The table below lists the effective electron mass, density and band gap of 7 crystals of space group C222_1, calculated with PBEsol in Quantum ESPRESSO.

| crystal | electron mass (mₑ) | density (g/cm³) | band gap (eV) |
|---|---|---|---|
| AlGa2Sb2As | 0.03 | 5.06 | 0.37 |
| AlGa2AsN2 | 0.11 | 5.22 | 0.89 |
| Li2HgGeO4 | 0.38 | 5.79 | 1.51 |
| MgZnCdS3 | 0.19 | 3.74 | 1.99 |
| Na2ZnGeO4 | 0.36 | 3.81 | 2.63 |
| SnSiO4 | 0.55 | 3.62 | 3.01 |
| SiO2 | 0.55 | 2.18 | 5.61 |

As a rule, though not without exceptions, a higher density goes together with a smaller band gap in this table. One departure from the trend: Li2HgGeO4 has a higher density than AlGa2Sb2As (5.79 g/cm³ versus 5.06 g/cm³), while its band gap is larger (1.51 eV versus 0.37 eV). SiO2 shows the lowest density (2.18 g/cm³), and Li2HgGeO4 the highest (5.79 g/cm³). Measured band gaps are generally larger than those obtained with PBEsol. As a caveat, the calculations do not demonstrate that all of these crystals can be produced. Some of them have so far been described only on paper.